### Elemental crystals: calculated volume per atom and density

For this part of the work we calculated the volume per atom and density of 16 elemental crystals, using PBE as implemented in the unnamed code, and the results are collected in the table below.

```
crystal,structure,volume per atom (Å³),density (g/cm³)
Rb,Pnma,94.7,1.5
Ca,P-1,42.2,1.6
C,P4_2/mcm,12.6,1.6
Si,Pmma,22.5,2.1
S,Pmmm,25.1,2.1
C,P4mm,9.0,2.2
Si,Imma,20.5,2.3
P,P2_1/c,21.3,2.4
N,fcc,7.6,3.1
Si,P-1,15.1,3.1
C,P2_1,5.7,3.5
Br,Ia-3,35.0,3.8
I,Cmmm,47.8,4.4
Ge,Cccm,26.3,4.6
Bi,P4/mmm,35.3,9.8
Os,I4/mcm,15.5,20.3
```

Among these crystals, Rb has the largest volume per atom, at 94.7 Å³, while C (P2_1) has the smallest, at 5.7 Å³. We see no clear relation between the volume per atom and the density in this table. Density follows directly from two quantities, the mean atomic mass and the volume per atom, as the first divided by the second. When the mass is given in u and the volume in Å³, a factor of 1.6605 converts the result to g/cm³. Taking the mean volume per atom separately, we obtain 9.1 Å³ for the 3 crystals that contain carbon and 31.5 Å³ for all others.